I calculated the maximum gap near the Fermi level and distance to the site's neighbours of 12 gold-doped crystals with r2SCAN+rVV10, using the unnamed plane-wave code, and collected the results in the table below.

\begin{tabular}{lrrrr}
\hline
crystal & crystal structure & defect & max. gap near the Fermi level (eV) & mean distance to neighbours (Å) \\
\hline
Ge2Sn4Te3Se3 & Pm & Au-doped, cell of 24 atoms & 0.3 & 2.9962 \\
Zr3Ni3Sb4 & I-43d & Au-doped, cell of 40 atoms & 0.5 & 2.7906 \\
Sn2Pb4Te5Se & P3m1 & Au-doped, cell of 36 atoms & 0.5 & 3.0870 \\
Pb7Se2S5 & P-1 & Au-doped, cell of 28 atoms & 0.6 & 2.9468 \\
GaSe & P-6m2 & Au-doped, cell of 32 atoms & 0.7 & 2.4923 \\
WO3 & P4/ncc & Au-doped, cell of 32 atoms & 0.8 & 1.9486 \\
Bi2SeO2 & I4/mmm & Au-doped, cell of 25 atoms & 0.8 & 2.5528 \\
BiFeO3 & R3c & Au-doped, cell of 40 atoms & 1.2 & 2.1630 \\
Cs3K2AgSb2 & R-3m & Au-doped, cell of 32 atoms & 1.6 & 2.6689 \\
Nb2O5 & C2/c & Au-doped, cell of 42 atoms & 1.8 & 1.9876 \\
BaZr2SnO6 & Pmm2 & Au-doped, cell of 40 atoms & 2.2 & 2.3372 \\
Si2N2O & Cmc2\_1 & Au-doped, cell of 40 atoms & 3.5 & 2.0463 \\
\hline
\end{tabular}

I see a tendency for crystals with a larger maximum gap near the Fermi level to have a smaller distance to the site's neighbours, with some exceptions. This does not hold for Au-doped BaZr2SnO6 and Au-doped WO3: Au-doped BaZr2SnO6 has the larger maximum gap near the Fermi level of the two, 2.2 eV against 0.8 eV, and still the larger distance to the site's neighbours, 2.3372 Å against 1.9486 Å. Averaged over the 6 crystals that contain oxygen, the distance to the site's neighbours is 2.1726 Å. For the rest it is 2.8303 Å. Of all the crystals here, Au-doped Sn2Pb4Te5Se has the largest distance to the site's neighbours (3.0870 Å) and Au-doped WO3 the smallest distance to the site's neighbours (1.9486 Å).